For 11 crystals of space group I-4m2, we calculated maximum atomic spin moment, density and volume per atom with PBE as implemented in VASP 6.6.1, and the results are collected below. Unlike the other columns, the mean atomic mass needs no calculation, since the formula fixes it.

| crystal | mean atomic mass (u) | max. spin moment of an atom (μB) | density (g/cm³) | volume per atom (Å³) |
|---|---|---|---|---|
| MnS | 43.5 | 4.0 | 3.5 | 20.579 |
| RbMnCuS2 | 53.6 | 4.1 | 4.0 | 22.136 |
| TiNbO4 | 34.1 | 0.5 | 4.5 | 12.573 |
| MnN | 34.5 | 1.6 | 5.8 | 9.949 |
| ZnCdNi4O8 | 38.6 | 0.8 | 6.0 | 10.731 |
| TaCrO4 | 49.5 | 2.8 | 6.7 | 12.284 |
| Ba2MnReSb4 | 125.4 | 3.3 | 7.1 | 29.389 |
| ErNiRuSi2 | 76.6 | 2.6 | 8.0 | 15.821 |
| LaFePtSn2 | 125.5 | 2.5 | 9.1 | 22.915 |
| EuLuCdHg | 160.0 | 6.6 | 9.8 | 26.979 |
| ZrMnOsMo | 108.1 | 1.5 | 11.4 | 15.715 |

On the whole, the mean atomic mass follows the volume per atom: a crystal with a larger volume per atom usually has a higher mean atomic mass. The tendency does not hold for MnS and ZrMnOsMo. The volume per atom is 20.579 Å³ for MnS and 15.715 Å³ for ZrMnOsMo, while the mean atomic mass is 43.5 u and 108.1 u respectively, so the mean atomic mass of MnS is lower. Likewise, when we compare TiNbO4 with ZnCdNi4O8, we see a larger volume per atom for TiNbO4 (12.573 Å³ vs. 10.731 Å³) together with a lower mean atomic mass (34.1 u vs. 38.6 u). The largest volume per atom in the table belongs to Ba2MnReSb4 (29.389 Å³), the smallest to MnN (9.949 Å³). Whether all of these crystals can be made is not something these calculations show. A few of them exist only on paper.